Here we look at 15 single layers. Their ionisation energy and band gap, given in the table, come from calculations with r2SCAN carried out in GPAW. Before these calculations, the structures were relaxed with LDA, a different method.

```
crystal   ionisation energy (eV)  band gap (eV)
PbO                          5.0           2.77
GeSnSe4                      6.0           0.47
ZnCd3Cl8                     8.1           4.97
WMoSe4                       5.4           1.72
WMoS4                        6.0           1.99
Sn2Se3S                      6.3           1.12
SnSb2Te4                     4.8           0.75
Zr2Se3S                      5.9           0.71
Sc2TeSe2                     5.9           1.28
ZnCd3I8                      6.4           2.77
CoSBr                        5.7           0.18
SnO                          5.7           2.72
Sc2SnTe4                     5.1           0.57
ZrSnS4                       6.8           0.62
TiSnS4                       6.5           0.18
```

The ionisation energy is highest for ZnCd3Cl8, at 8.1 eV, and lowest for SnSb2Te4, at 4.8 eV. If we compare the band gap with the ionisation energy, no clear pattern emerges from these crystals.